### Calculated Debye temperature and elastic constant C13 for crystals of space group P-3m1

This table lists the Debye temperature and elastic constant C13 of 17 crystals of space group P-3m1. The values were calculated with PBEsol in Quantum ESPRESSO. Unlike the other values, the mean atomic mass is not a result of the calculations. It is taken from the formula.

```
crystal     elastic Debye temperature (K)  mean atomic mass (u)  C13 (GPa)
MgB2C2                               1284                    14        101
VMoC2                                 816                    43        255
Y3Sc2InN6                             625                    46         95
Sc2Ga3InN6                            614                    41        102
Zr2HfN3                               607                    67        189
SrMg2N2                               596                    33         53
BaAl2C2                               557                    43         51
GaIn2N3                               505                    57         97
Mg3P2                                 446                    27         33
AlInCu2O4                             428                    42        108
Zr2CN4                                384                    36        115
SrCd2As2                              251                    92         30
Sn3Te2S                               239                   107         39
SrCa2Te3                              235                    92         27
Sr2CaTe3                              222                   100         27
SrCa2Sb2                              213                    82         25
La2Se3                                181                   103         47
```

In most cases, a higher elastic constant C13 goes with a higher Debye temperature. Comparing Zr2CN4 and Y3Sc2InN6 shows an exception. The elastic constant C13 is higher for Zr2CN4 (115 GPa) than for Y3Sc2InN6 (95 GPa). The Debye temperature, however, is lower for Zr2CN4 (384 K) than for Y3Sc2InN6 (625 K). The highest Debye temperature in the table belongs to MgB2C2 (1284 K). The lowest Debye temperature belongs to La2Se3 (181 K). A mean Debye temperature of 760 K is found for the 4 crystals that contain carbon. The remaining crystals give a mean of 397 K.